Density and volume per atom of crystals that contain barium from calculation

The table lists 11 crystals that contain barium with their density and volume per atom, calculated with PBE in VASP. Only the mean atomic mass is taken from the formula. The other values are calculated.

| crystal | mean atomic mass (u) | density (g/cm³) | volume per atom (Å³) |
|---|---|---|---|
| BaB5 (P6/mmm) | 31.90 | 4.96 | 10.7 |
| BaNa3 (P6_3/mcm) | 51.58 | 1.87 | 45.9 |
| BaErO4 (F-43m) | 61.43 | 7.92 | 12.9 |
| BaB (P6_3/mmc) | 74.07 | 4.61 | 26.7 |
| Ba3B2 (P-6m2) | 86.72 | 4.37 | 32.9 |
| Ba2C (antifluorite) | 95.56 | 5.28 | 30.0 |
| Ba2O (Pn-3m) | 96.89 | 4.13 | 39.0 |
| Ba3As2 (Pm-3m) | 112.37 | 3.93 | 47.5 |
| Ba4Ru (P-43m) | 130.08 | 3.98 | 54.3 |
| Ba4YW (P4/mmm) | 137.01 | 4.68 | 48.6 |
| Ba2ReTe4 (P6/mmm) | 138.75 | 6.17 | 37.4 |

Crystals with a higher mean atomic mass mostly have a larger volume per atom as well. For Ba2C and BaNa3, the mean atomic mass is 95.56 u and 51.58 u, and the volume per atom is 30.0 Å³ and 45.9 Å³. Here the crystal with the higher mean atomic mass has the smaller volume per atom, against the tendency. Another exception is Ba2ReTe4 compared with Ba3As2. Although Ba2ReTe4 has the higher mean atomic mass, 138.75 u against 112.37 u for Ba3As2, it has a smaller volume per atom: 37.4 Å³ against 47.5 Å³. The volume per atom ranges from 10.7 Å³ for BaB5 to 54.3 Å³ for Ba4Ru. A mean volume per atom of 23.4 Å³ holds for the 3 crystals that contain boron, against 39.5 Å³ for the rest.